I used UPET with PET-OMat-S to calculate the distance to the site's neighbours and change in volume per atom for 11 point defects in crystals that contain titanium. The table gives the values I obtained.

| crystal | crystal structure | defect | mean distance to neighbours (Å) | change in volume (%) |
|---|---|---|---|---|
| Ti2HgSn | Pmmm | 12.5% Bi | 3.04 | 0.9 |
| ScTi3N4 | Cmmm | 12.5% C | 2.15 | 0.8 |
| Hf2Ti2NbN5 | R3m | 16.7% Zr | 2.26 | 0.2 |
| BaTiO3 | Amm2 | 16.7% Ga | 2.01 | -0.5 |
| Zr3Ti5Si8 | Pm | 10% Ag | 2.76 | 0.9 |
| HfTiO4 | I-4m2 | Nb-doped, cell of 30 atoms | 2.03 | 1.7 |
| TiO2 | I4_1/amd | 12.5% N, +2.4% biaxial strain in the (001) plane | 2.01 | 0.6 |
| Ti3Ta3Al2C4 | P-3m1 | 25% Ga | 2.98 | -0.2 |
| TiFeH2 | Cmmm | 25% Al | 2.10 | 5.7 |
| Ti3Fe5 | Im-3m | 8.33% Co | 2.50 | -0.2 |
| TiAl6Co7 | P4/mmm | 8.33% Ge | 2.47 | 0.3 |

The 3 crystals that contain oxygen have a mean distance to the site's neighbours of 2.02 Å, while the others have a mean of 2.53 Å. As far as this table shows, the distance to the site's neighbours does not follow the change in volume per atom in any obvious way.